### Point defects in crystals that contain niobium and their maximum shift of a host atom and density of states near the Fermi level

The maximum shift of a host atom and density of states near the Fermi level of 13 point defects in crystals that contain niobium follow. They were calculated with VASP, using PBE+D3(BJ).

```json
[
  {"crystal": "NbMoSe2S2", "crystal structure": "P3m1", "defect": "S vacancy (next to 3 Mo), cell of 23 atoms", "max. shift of a host atom (Å)": 0.06, "DOS within 0.4 eV of the Fermi level (states/eV per atom)": 0.5},
  {"crystal": "TaNbPdS6", "crystal structure": "Cm", "defect": "H interstitial, cell of 28 atoms", "max. shift of a host atom (Å)": 0.10, "DOS within 0.4 eV of the Fermi level (states/eV per atom)": 0.2},
  {"crystal": "NbSnSe2S2", "crystal structure": "P3m1", "defect": "S interstitial, cell of 25 atoms", "max. shift of a host atom (Å)": 2.40, "DOS within 0.4 eV of the Fermi level (states/eV per atom)": 0.3},
  {"crystal": "Nb2W2SeS7", "crystal structure": "Pm", "defect": "S vacancy (site 2 of 7), cell of 23 atoms", "max. shift of a host atom (Å)": 0.16, "DOS within 0.4 eV of the Fermi level (states/eV per atom)": 0.4},
  {"crystal": "Nb2TeS3", "crystal structure": "P3m1", "defect": "Nb vacancy (6-fold site), cell of 23 atoms", "max. shift of a host atom (Å)": 0.14, "DOS within 0.4 eV of the Fermi level (states/eV per atom)": 0.7},
  {"crystal": "NbMoS4", "crystal structure": "R3m", "defect": "Nb vacancy, cell of 23 atoms", "max. shift of a host atom (Å)": 0.07, "DOS within 0.4 eV of the Fermi level (states/eV per atom)": 0.3},
  {"crystal": "NbW2MoSe8", "crystal structure": "Pmm2", "defect": "Mo interstitial, cell of 25 atoms", "max. shift of a host atom (Å)": 1.02, "DOS within 0.4 eV of the Fermi level (states/eV per atom)": 0.3},
  {"crystal": "NbSeS", "crystal structure": "P-6m2", "defect": "Nb vacancy (next to 6 S), cell of 23 atoms", "max. shift of a host atom (Å)": 0.08, "DOS within 0.4 eV of the Fermi level (states/eV per atom)": 0.6},
  {"crystal": "NbWSe2S2", "crystal structure": "P3m1", "defect": "Nb vacancy, cell of 23 atoms", "max. shift of a host atom (Å)": 0.14, "DOS within 0.4 eV of the Fermi level (states/eV per atom)": 0.3},
  {"crystal": "NbWMo2S8", "crystal structure": "Pmm2", "defect": "S vacancy (next to 2 Mo and 1 Nb), cell of 23 atoms", "max. shift of a host atom (Å)": 0.05, "DOS within 0.4 eV of the Fermi level (states/eV per atom)": 0.2},
  {"crystal": "TaNbS4", "crystal structure": "P6_3/mmc", "defect": "S vacancy (next to 3 Nb), cell of 35 atoms", "max. shift of a host atom (Å)": 0.34, "DOS within 0.4 eV of the Fermi level (states/eV per atom)": 0.5},
  {"crystal": "TaNbSe3S", "crystal structure": "P3m1", "defect": "S-on-Ta antisite (next to 6 Se), cell of 36 atoms", "max. shift of a host atom (Å)": 0.21, "DOS within 0.4 eV of the Fermi level (states/eV per atom)": 0.6},
  {"crystal": "NbFeSe4", "crystal structure": "P-6m2", "defect": "Se vacancy (next to 3 Nb), cell of 23 atoms", "max. shift of a host atom (Å)": 0.26, "DOS within 0.4 eV of the Fermi level (states/eV per atom)": 0.6}
]
```

The maximum shift of a host atom is largest for the S interstitial in NbSnSe2S2, 2.40 Å, and smallest for the S vacancy in NbWMo2S8, 0.05 Å. Sorting by maximum shift of a host atom gives no clear order in the density of states near the Fermi level.